**Table of volume per atom, band gap and effective hole mass for crystals that contain silicon**

Listed are 10 crystals that contain silicon with their volume per atom, band gap and effective hole mass, as calculated with HSE06 in VASP.

| crystal | structure | volume per atom (Å³) | band gap (eV) | hole mass (mₑ) |
|---|---|---|---|---|
| Hf2SiGeO8 | I-4m2 | 11.1 | 7.0 | 2.66 |
| La2MgSiO6 | R-3 | 11.0 | 5.6 | 1.72 |
| SiGeSn2O8 | I-4m2 | 10.9 | 3.7 | 3.03 |
| InSiCN | P3m1 | 12.5 | 2.7 | 0.56 |
| CdSiP2 | I-42d | 21.2 | 2.0 | 0.30 |
| ZnSiAsP | P-4 | 20.3 | 1.9 | 0.29 |
| ZnSiAs2 | I-42d | 21.6 | 1.8 | 0.21 |
| TaIrSi | half-Heusler | 17.1 | 1.5 | 0.64 |
| CdCu2SiTe4 | I-42m | 28.3 | 1.3 | 0.23 |
| SiSnPb2P4 | I-4 | 24.8 | 0.4 | 0.43 |

Of the crystals listed, SiGeSn2O8 has the largest effective hole mass (3.03 mₑ) and ZnSiAs2 the smallest effective hole mass (0.21 mₑ). The effective hole mass broadly runs against the volume per atom: crystals whose volume per atom is larger mostly have a smaller effective hole mass. SiSnPb2P4 departs from this: its volume per atom is larger than that of ZnSiAsP (24.8 Å³ against 20.3 Å³), yet its effective hole mass is larger (0.43 mₑ against 0.29 mₑ). The 3 crystals that contain oxygen have a mean effective hole mass of 2.47 mₑ, the others one of 0.38 mₑ.